## Table of calculated effective hole mass and mean nearest-neighbour distance for crystals of four elements

Calculations with rev-vdW-DF2 in VASP were carried out for 9 crystals of four elements. The table gives the resulting effective hole mass and mean nearest-neighbour distance.

| crystal | structure | hole mass (mₑ) | mean nearest-neighbour distance (Å) |
|---|---|---|---|
| PtSn2Se2S4 | P-3m1 | 1.08 | 2.568 |
| KNaGa2Te4 | I422 | 0.52 | 2.874 |
| Sn8Te2Se3S3 | Pm | 0.32 | 2.749 |
| CaSnI2F2 | P4mm | 0.99 | 2.704 |
| GeBi2Te3Se | R3m | 0.19 | 2.982 |
| K2CdCl2F2 | P4/mmm | 1.16 | 2.543 |
| AlGa2BN4 | P3m1 | 0.83 | 1.780 |
| PtSn2SeS5 | P3m1 | 1.59 | 2.548 |
| CdGeSn2O4 | Cm | 1.65 | 2.103 |

As a rule, the crystals whose mean nearest-neighbour distance is larger are those whose effective hole mass is smaller. The tendency is not without exceptions. The tendency does not hold for PtSn2SeS5 and AlGa2BN4: with 2.548 Å the mean nearest-neighbour distance of PtSn2SeS5 is larger than the 1.780 Å of AlGa2BN4, while the effective hole mass of PtSn2SeS5, 1.59 mₑ, is larger than that of AlGa2BN4, 0.83 mₑ. For Sn8Te2Se3S3 and CaSnI2F2, the mean nearest-neighbour distance values of 2.749 Å and 2.704 Å are nearly equal, whereas the effective hole mass values of 0.32 mₑ and 0.99 mₑ are not. For the 3 crystals that contain tellurium, the effective hole mass averages 0.34 mₑ. The corresponding figure for the other crystals is 1.22 mₑ.